Crystals that contain niobium: formation energy and mean nearest-neighbour distance

The table below lists the calculated formation energy and mean nearest-neighbour distance of 11 crystals that contain niobium, obtained with PBE in SIESTA 5.4.2.

| crystal | structure | formation energy (eV/atom) | mean nearest-neighbour distance (Å) |
|---|---|---|---|
| NbW3 | Cu3Au type | 0.498 | 2.886 |
| NbVIr6 | Fm-3m | -0.550 | 2.741 |
| NbSi2 | fluorite | 0.340 | 2.623 |
| Nb3AlCuMo3 | R3 | -0.030 | 2.581 |
| Li2NbVS6 | R-3 | -0.921 | 2.393 |
| Hf2Nb3SiCN3 | Imm2 | -0.945 | 2.251 |
| K2NbBiO6 | Fm-3m | -1.798 | 2.202 |
| HfTiNbRuN4 | P2/m | -1.153 | 2.172 |
| HfNbO4 | P2_1/c | -2.984 | 2.061 |
| Nb3WO8 | C2/m | -2.393 | 2.018 |
| NaNbO3 | R-3 | -2.561 | 2.005 |

The mean nearest-neighbour distance ranges from 2.005 Å for NaNbO3 up to 2.886 Å for NbW3. Formation energy and mean nearest-neighbour distance tend to move together here, a higher formation energy mostly coming with a larger mean nearest-neighbour distance. Against the tendency, NbSi2 combines a higher formation energy than NbVIr6 (0.340 eV/atom against -0.550 eV/atom) with a mean nearest-neighbour distance that is smaller (2.623 Å against 2.741 Å).